The table holds 10 crystals of space group Im-3. It lists their net spin moment per atom, volume per atom and formation energy. VASP was used to compute these with PBE+U. The column for mean atomic mass needs no calculation. It follows directly from the formula.

```
crystal      mean atomic mass (u)  net moment per atom (μB)  volume per atom (Å³)  formation energy (eV/atom)
Mn3CdCo4O12                    35                      0.95                  9.90                      -1.484
NaCr7O12                       29                      0.95                 10.29                      -2.096
YFe4Co3O12                     34                      0.20                 10.36                      -1.767
KMn4Fe3O12                     31                      0.05                 10.45                      -1.721
SrCr7O12                       32                      1.00                 10.57                      -2.281
SrTi4Fe3O12                    32                      0.60                 10.89                      -2.904
BaCo3Ru4O12                    46                      0.05                 10.90                      -1.549
CaMn3Ir4O12                    58                      0.55                 11.16                      -1.601
GdRe4P12                       75                      0.40                 16.35                      -0.315
GdIr4Sn12                     138                      0.42                 25.09                      -0.182
```

The mean atomic mass mostly grows with the volume per atom. A few crystals may break this pattern. Compare KMn4Fe3O12 with Mn3CdCo4O12. The volume per atom is larger for KMn4Fe3O12, at 10.45 Å³ against 9.90 Å³. The mean atomic mass of KMn4Fe3O12, 31 u, is nevertheless lower than that of Mn3CdCo4O12, 35 u. Of all crystals here, GdIr4Sn12 has the largest volume per atom. Its value is 25.09 Å³. The smallest volume per atom is that of Mn3CdCo4O12, at 9.90 Å³.